**Crystals that contain zirconium, computed density and volume per atom**

Below are density and volume per atom of 15 crystals that contain zirconium. The values come from LDA calculations run in VASP 6.6.1. Mean atomic mass is not a calculated result. It follows from the formula.

```
crystal,mean atomic mass (u),density (g/cm³),volume per atom (Å³)
MgZrF6 (Fm-3m),28.7,3.1,15.2
Mg3Zr (Cu3Au type),41.0,3.3,20.7
SrZrO3 (cubic perovskite),45.4,5.5,13.8
ZrCu (zinc blende),77.4,5.6,23.0
ZrCu2 (P4/mmm),72.8,5.7,21.4
ZrTi (rock salt),69.5,5.8,19.8
Zr3S2 (R32),67.6,5.9,19.1
ZrSe2 (CdI2 type),83.1,5.9,23.4
ZrH (I-4m2),46.1,6.0,12.8
ZrH (P4_2/mmc),46.1,6.1,12.5
ZrSe3 (P2_1/m),82.0,6.2,22.1
ZrSn2 (Fddd),109.5,8.4,21.7
ZrHg (P4/mmm),145.9,12.1,20.0
ZrPt3 (Cu3Au type),169.1,17.9,15.7
ZrOs3 (Cu3Au type),165.5,18.2,15.1
```

Density and mean atomic mass tend to rise together: where density is higher, mean atomic mass is usually higher. ZrH (I-4m2) and ZrCu break the pattern. Density: 6.0 g/cm³ for ZrH (I-4m2), 5.6 g/cm³ for ZrCu. Mean atomic mass: 46.1 u for ZrH (I-4m2), 77.4 u for ZrCu, so the mean atomic mass of ZrH (I-4m2) is lower.

Density is mean atomic mass divided by volume per atom. The atoms of ZrCu are heavier than those of ZrH (I-4m2), but they also occupy more space, 23.0 Å³ against 12.8 Å³. The larger volume per atom makes ZrCu the less dense of the two. At the top of the density range is ZrOs3 with 18.2 g/cm³. At the bottom is MgZrF6 with 3.1 g/cm³.